Listed below are 13 films that contain copper. For each, the surface energy, mean nearest-neighbour distance and work function were calculated with PBEsol, using the unnamed code.

```
crystal	crystal structure	film	surface energy (J/m²)	mean nearest-neighbour distance (Å)	work function (eV)
CuAsS(001)	Pnma	8.0 Å	1.1	2.1976	4.9
Cu2SiSe3(010)	Cc	5.8 Å	0.3	2.3079	5.3
MgCu4P2(001)	P4_2/mnm	9.3 Å	1.1	2.3085	4.8
Ni2Cu7(10-10)	P-31m	3.7 Å	2.2	2.3837	4.5
CoCu2Ru(11-20)	P3m1	3.9 Å	2.5	2.3881	4.5
Al4Ni5Cu(110)	P4/mmm	8.1 Å	1.8	2.4088	4.8
AlCu3(010)	P2_1/m	6.7 Å	1.7	2.4458	4.3
AlCu(11-20)	R-3m	4.1 Å	1.5	2.5381	4.6
Cu4Ag3Pt(11-20)	R3m	6.8 Å	1.5	2.5404	4.5
Zr2Cu(110)	C2/m	9.0 Å	1.9	2.6180	3.4
In4CuAg(100)	I422	10.2 Å	0.7	2.7199	4.0
CuAg2Sn(010)	Pm	11.5 Å	0.8	2.7318	4.6
Hf2Cu(001)	I4/mmm	11.0 Å	2.8	2.7645	4.1
```

The work function and the mean nearest-neighbour distance tend to move in opposite directions. Where the work function is larger, the mean nearest-neighbour distance is mostly smaller. CuAg2Sn(010) and AlCu3(010) form an exception. The work function of CuAg2Sn(010) is 4.6 eV, against 4.3 eV for AlCu3(010). The mean nearest-neighbour distance of CuAg2Sn(010) is 2.7318 Å, which is larger than the 2.4458 Å of AlCu3(010). The mean nearest-neighbour distance ranges from 2.1976 Å for CuAsS(001) to 2.7645 Å for Hf2Cu(001).